## Ionisation energy and layer spacing: calculated values for sheets that contain antimony

For 19 sheets that contain antimony, the ionisation energy and layer spacing were calculated with PBE+D3(BJ) in VASP. The results are listed in the table below.

| crystal | form | ionisation energy (eV) | layer spacing (Å) |
|---|---|---|---|
| Sb2S2O | 2 layers | 4.44 | 13.436 |
| Bi4Sb2Te9 | 2 layers | 4.86 | 10.143 |
| BiSbTe3 | 3 layers | 4.72 | 10.094 |
| Bi2Sb2Te5Se | 2 layers | 4.87 | 10.025 |
| BiSbTeSe2 | parallel, Se over Sb | 5.34 | 10.019 |
| ScSbTe2Se | 2 layers | 4.75 | 9.873 |
| BiSb3Te3Se3 | 2 layers | 4.78 | 9.781 |
| Sb2TeSe2 | 3 layers | 5.02 | 9.589 |
| BiSbSe3 | 2 layers | 5.38 | 9.474 |
| Sb2TeSeS | 3 layers | 5.26 | 9.469 |
| BiSbS3 | 3 layers | 5.79 | 9.163 |
| Sb2S2IBr | 2 layers | 5.63 | 8.340 |
| BiSbI6 | 2 layers | 6.10 | 6.938 |
| SbI3 | 2 layers | 6.01 | 6.861 |
| SbAsI6 | 2 layers | 5.93 | 6.759 |
| BiSbBr6 | 2 layers | 6.71 | 6.410 |
| Sb4Se5S | 2 layers | 5.09 | 6.016 |
| Sb2Se3 | 4 layers | 4.98 | 5.890 |
| SbPO4 | 2 layers | 6.46 | 5.144 |

Sb2S2O has the largest layer spacing in the table (13.436 Å). The smallest layer spacing is found for SbPO4 (5.144 Å). Crystals with a higher ionisation energy tend to have a smaller layer spacing.

The tendency does not hold for BiSbS3 and Sb2Se3. The ionisation energy of BiSbS3, 5.79 eV, is higher than that of Sb2Se3, 4.98 eV, but its layer spacing, 9.163 Å, is larger than the 5.890 Å of Sb2Se3. The tendency is also broken by Sb2S2IBr and Sb4Se5S. Although the ionisation energy of Sb2S2IBr is higher, at 5.63 eV against 5.09 eV, its layer spacing of 8.340 Å is larger than the 6.016 Å of Sb4Se5S. The 8 crystals that contain tellurium have a mean layer spacing of 9.874 Å. For the others the mean is 7.676 Å. Similar ionisation energies do not imply similar layer spacings. Sb2TeSe2 has an ionisation energy of 5.02 eV and Sb2Se3 one of 4.98 eV, yet their layer spacings are 9.589 Å and 5.890 Å.